### Band gap, density and volume per atom of crystals with the spinel structure that contain oxygen

Calculated quantities: band gap, density and volume per atom. Set: 6 crystals with the spinel structure that contain oxygen. Method: vdW-DF-C09. Program: SIESTA 5.4.2.

```
crystal,band gap (eV),density (g/cm³),volume per atom (Å³)
Mg2SiO4,4.8,3.497,9.544
Zn2GeO4,1.3,6.046,10.492
ZnIn2O4,1.2,6.586,12.932
Mg2SnO4,1.8,4.740,11.576
In2CdO4,0.9,6.814,14.135
Mg2GeO4,2.9,4.267,10.299
```

The order by band gap is the exact reverse of the order by density for all entries. Splitting the table into the 3 crystals that contain magnesium and the remainder gives mean band gaps of 3.2 eV and 1.1 eV, respectively.